### Calculated Poisson's ratio and effective electron mass of crystals of two elements

This table gives calculated Poisson's ratio and effective electron mass for 13 crystals of two elements. The method is PBE+D3(BJ), and the program is GPAW.

| crystal | structure | Poisson's ratio | electron mass (mₑ) |
|---|---|---|---|
| CdCl2 | R-3m | 0.2969 | 0.373 |
| GaS | P6_3/mmc | 0.2472 | 0.574 |
| CdSe | wurtzite | 0.3762 | 0.064 |
| SnS2 | CdI2 type | 0.2346 | 0.385 |
| GaSe | P6_3/mmc | 0.2505 | 0.108 |
| InSe | P-6m2 | 0.2676 | 0.066 |
| InSe | C2/m | 0.2643 | 0.219 |
| InS | P6_3/mmc | 0.2734 | 0.141 |
| LiBr | rock salt | 0.2270 | 0.350 |
| WS2 | R3m | 0.2018 | 0.526 |
| GaN | zinc blende | 0.2827 | 0.138 |
| WS2 | P6_3/mmc | 0.1996 | 0.500 |
| InS | C2/m | 0.2698 | 0.284 |

In general, the effective electron mass is smaller where the Poisson's ratio is higher, though not in every case. The tendency does not hold for CdCl2 and GaSe. The Poisson's ratio of CdCl2 is higher (0.2969 against 0.2505), but its effective electron mass is larger (0.373 mₑ against 0.108 mₑ). For the Poisson's ratio, the mean is 0.2377 over the 6 crystals that contain sulfur and 0.2807 over all others. Of all entries, CdSe shows the highest Poisson's ratio and WS2 (P6_3/mmc) the lowest Poisson's ratio.